# Computed change in volume per atom and distance to the site's neighbours for a set of hafnium-doped crystals that contain aluminium

For 6 hafnium-doped crystals that contain aluminium, the change in volume per atom and distance to the site's neighbours were calculated with HSE06 in the unnamed code. The values are given below.

| crystal | crystal structure | defect | change in volume (%) | mean distance to neighbours (Å) |
|---|---|---|---|---|
| Ti2AlC | P6_3/mmc | Hf-doped, cell of 32 atoms | 1.40 | 2.2031 |
| TiAlCu2 | Heusler | Hf-doped, cell of 32 atoms | 1.29 | 2.6774 |
| TiAl3 | Cu3Au type | Hf-doped, cell of 32 atoms | 1.18 | 2.8431 |
| Nb4Al3 | P6/mmm | Hf-doped, cell of 28 atoms | 0.87 | 3.0755 |
| TiAl | P4/mmm | Hf-doped, cell of 32 atoms | 1.14 | 2.8796 |
| AlNi | CsCl type | Hf-doped, cell of 32 atoms | 4.61 | 2.7049 |

A larger change in volume per atom tends to go with a smaller distance to the site's neighbours, though not in every case. Hf-doped AlNi and Hf-doped Ti2AlC run against this. Hf-doped AlNi has the larger change in volume per atom (4.61 % against 1.40 %), but its distance to the site's neighbours, 2.7049 Å, is larger than the 2.2031 Å of Hf-doped Ti2AlC. Hf-doped AlNi has the largest change in volume per atom (4.61 %) and Hf-doped Nb4Al3 the smallest change in volume per atom (0.87 %).